Calculation results for crystals that contain oxygen, density and effective electron mass

The table lists the density and effective electron mass of 10 crystals that contain oxygen. All values were calculated with rev-vdW-DF2 in VASP.

| crystal | density (g/cm³) | electron mass (mₑ) |
|---|---|---|
| PbC2O4 (P-1) | 5.319 | 1.8 |
| Zr3HfO8 (P-4m2) | 7.147 | 0.9 |
| Pb3AsPO8 (R3m) | 7.724 | 0.6 |
| TlAgTeO3 (Iba2) | 7.612 | 0.6 |
| Ge5O6 (P2_1/c) | 4.864 | 0.5 |
| MgZrO3 (P4mm) | 3.836 | 0.4 |
| Sn6SeO5 (Amm2) | 6.078 | 0.4 |
| CdGe2SnO4 (Cm) | 6.232 | 0.4 |
| MgGeSn4O6 (P4mm) | 5.461 | 0.4 |
| HfPbO3 (P4mm) | 10.114 | 0.3 |

The table shows no clear relation between the density and the effective electron mass. In effective electron mass, PbC2O4 leads the table with 1.8 mₑ. HfPbO3 comes last with 0.3 mₑ.